The table lists the change in volume per atom and distance to the site's neighbours of 8 point defects in crystals that contain tin. All values were calculated with PET-MAD-S 1.6 in UPET.

```
crystal	crystal structure	defect	change in volume (%)	mean distance to neighbours (Å)
SrSnO3	Imma	8.33% Cl	7.659	2.48
Cu3Sn	P6_3/mmc	25% Pb	2.180	2.79
Cs2SnI6	Fm-3m	Bi-doped, cell of 36 atoms	1.184	3.09
Si5Ge2Sn5	Pmm2	As-doped, cell of 24 atoms	0.944	2.60
BaSnO3	cubic perovskite	Sb-doped, cell of 40 atoms	-0.029	2.00
Ba3SnO	Pm-3m	Si-doped, cell of 35 atoms	-0.829	3.82
Si10GeSn	Cm	5% P	-0.832	2.36
Cu5Au3Sn8	P2/m	6.25% Ga	-1.106	2.69
```

In this set, the change in volume per atom does not follow the distance to the site's neighbours. The change in volume per atom spans from -1.106 % for Cu5Au3Sn8 with 6.25% Ga to 7.659 % for SrSnO3 with 8.33% Cl.